Below are 9 crystals that contain titanium. Their density and volume per atom were computed at the r2SCAN level with GPAW. One column is not a calculated result. The mean atomic mass follows from the formula of each crystal.

```
crystal               density (g/cm³)  mean atomic mass (u)  volume per atom (Å³)
Ti3MoSi8 (Amm2)                 4.544                 38.69                14.139
ZrTiV2Si8 (C222)                4.611                 38.80                13.975
TiAlCo4 (F-43m)                 7.356                 51.76                11.684
La2TiRuO6 (P4/mmm)              7.042                 52.28                12.326
ZrHfTi2Si4Ge4 (C222)            6.622                 64.03                16.056
TiRuBi2O6 (R-3m)                8.561                 66.29                12.857
Ti2NbGe6 (C222)                 7.267                 69.38                15.853
TiNb2Cu6Pt (P4mm)               9.812                 81.00                13.709
TiCo2Bi (Heusler)              10.773                 93.68                14.440
```

Compare any two crystals in the table. In most cases, the one with the higher density also has the higher mean atomic mass. TiAlCo4 and ZrHfTi2Si4Ge4 run against this tendency. Although TiAlCo4 has the higher density (7.356 g/cm³, compared with 6.622 g/cm³ for ZrHfTi2Si4Ge4), its mean atomic mass of 51.76 u is lower than the 64.03 u of ZrHfTi2Si4Ge4. Compare ZrHfTi2Si4Ge4 with TiAlCo4. The atoms of ZrHfTi2Si4Ge4 are heavier, yet ZrHfTi2Si4Ge4 is the less dense crystal. Its volume per atom is 16.056 Å³, while that of TiAlCo4 is 11.684 Å³. Since density is mass over volume per atom, the larger volume explains the result. Look at the column for the density. Its largest entry, 10.773 g/cm³, is that of TiCo2Bi. Its smallest entry, 4.544 g/cm³, is that of Ti3MoSi8. We now average the density over two groups. For the 3 crystals that contain silicon, the mean is 5.259 g/cm³. For all others it is 8.469 g/cm³.